## Point defects in crystals that contain boron: calculated density of states near the Fermi level and defect formation energy

Below we give the density of states near the Fermi level and defect formation energy for 9 point defects in crystals that contain boron, as calculated with PBEsol in ABINIT.

```
crystal   crystal structure                                            defect  DOS within 0.4 eV of the Fermi level (states/eV per atom)  defect formation energy (eV)
GaBAsP                  R3m                  P interstitial, cell of 29 atoms                                                       0.15                         1.174
TiTaB4               P6/mmm                       B vacancy, cell of 23 atoms                                                       0.17                         1.344
MgAlB4                 Immm                      Mg vacancy, cell of 23 atoms                                                       0.20                         2.180
Ga3BSbP3               P3m1  P-on-Ga antisite (site 2 of 3), cell of 32 atoms                                                       0.23                         2.197
WB2                P6_3/mmc                  B interstitial, cell of 49 atoms                                                       0.27                         3.061
NbB2                 P6/mmm                  N interstitial, cell of 25 atoms                                                       0.31                         4.401
MnB2                 P6/mmm                      Mn vacancy, cell of 23 atoms                                                       0.32                         0.464
TiWBSe                P-6m2                      Ti vacancy, cell of 31 atoms                                                       0.36                         4.177
MoB2                 P6/mmm                       B vacancy, cell of 23 atoms                                                       0.45                        -0.274
```

Of all entries, the B vacancy in MoB2 shows the highest density of states near the Fermi level, at 0.45 states/eV per atom, while the P interstitial in GaBAsP shows the lowest density of states near the Fermi level, at 0.15 states/eV per atom. The entries do not reveal a consistent dependence of the defect formation energy on the density of states near the Fermi level. The defects carry no charge, and we compute their energies with the pure elements as the reservoir for exchanged atoms.